**Table of shear modulus, mean nearest-neighbour distance and bulk modulus for crystals of four elements**

Listed here are the shear modulus, mean nearest-neighbour distance and bulk modulus of 9 crystals of four elements, each value calculated with PET-MAD-S 1.6 in UPET.

```
crystal      structure  shear modulus (GPa)  mean nearest-neighbour distance (Å)  bulk modulus (GPa)
Al4Ga2AsN5          Cm                100.8                                 1.95              167.18
KAgGeS3           P2_1                  7.2                                 2.41               23.18
TaMoSiC            R3m                 90.2                                 2.27              209.63
Na6LiAuS4         C2/m                 15.1                                 2.54               29.66
MgHg3SeS3           Pm                 14.6                                 2.53               52.48
ZrHfTi3N5         Imm2                142.6                                 2.16              235.42
Ti2Ta2Si3Ge       Pmmm                 65.8                                 2.58              143.84
GaIn3Sb3P         Amm2                 23.6                                 2.61               48.39
Pd5Pt3Si7Ge         Pm                 70.3                                 2.44              155.67
```

As a rule, the shear modulus and the bulk modulus rise together in this table, though not in every case. One deviation concerns Al4Ga2AsN5 and TaMoSiC: with 100.8 GPa against 90.2 GPa, Al4Ga2AsN5 has the higher shear modulus, yet its bulk modulus, 167.18 GPa, is lower than the 209.63 GPa of TaMoSiC.